## Calculated band gaps for crystals of space group Fddd

The band gaps of 11 crystals of space group Fddd follow. They were calculated with GPAW, using PBEsol. Before these calculations, the structures were relaxed with PBE. The mean atomic mass is not a calculated result. It follows from the formula.

```
crystal    band gap (eV)  mean atomic mass (u)
Na2SO4               4.9                    20
Na2PtO3              1.4                    48
Na2TeO4              2.2                    34
InHO                 1.8                    44
Rb2Pd3Te4            0.5                   111
In2Ir                0.0                   141
Na2SeO4              3.3                    27
YHO                  2.0                    35
TaSi2                0.0                    79
WSi2                 0.0                    80
InBrO                0.0                    70
```

Series: Na2SO4 4.9 eV, Na2SeO4 3.3 eV, Na2TeO4 2.2 eV. One element is replaced by the next one down its group. Each time the band gap drops. The band gap and the mean atomic mass tend to move in opposite directions. A larger band gap usually comes with a lower mean atomic mass.

An exception: Rb2Pd3Te4 has a larger band gap than InBrO (0.5 eV against 0.0 eV). Its mean atomic mass is higher all the same (111 u against 70 u). Split the table. The 4 crystals that contain sodium average 3.0 eV in band gap. The others average 0.6 eV.